**Net spin moment per atom outside the frozen 4f shells and band gap on the k-point mesh for a set of crystals that contain thulium**

Below are net spin moment per atom outside the frozen 4f shells and band gap on the k-point mesh for 7 crystals that contain thulium, as obtained from calculations with r2SCAN in VASP. The geometries were taken from a previous relaxation with PBE+U. A gap below 0.1 eV counts as zero. The mean atomic mass follows directly from the composition and is not a calculation result.

| crystal | structure | mean atomic mass (u) | net moment per atom, without frozen 4f (μB) | gap on the k-point mesh (eV) |
|---|---|---|---|---|
| BaTmMn2O6 | Pmn2_1 | 51 | 0.700 | 0.00 |
| NaTm4CrO8 | Cmmm | 63 | 0.000 | 1.97 |
| BaTmFe4O7 | P1 | 49 | 0.075 | 0.00 |
| SrTmMnO4 | Pbcn | 54 | 0.571 | 0.00 |
| TmV3CdO8 | Cc | 43 | 0.308 | 0.39 |
| Tm2Mn2O7 | Fd-3m | 51 | 0.545 | 1.62 |
| TmFeGe2O7 | C2/m | 44 | 0.000 | 2.01 |

Band gap on the k-point mesh and net spin moment per atom outside the frozen 4f shells tend to move in opposite directions here. Crystals with a larger band gap on the k-point mesh mostly show a smaller net spin moment per atom outside the frozen 4f shells. Compared with BaTmFe4O7, Tm2Mn2O7 has a larger band gap on the k-point mesh (1.62 eV against 0.00 eV) but a larger net spin moment per atom outside the frozen 4f shells (0.545 μB against 0.075 μB), contrary to the tendency.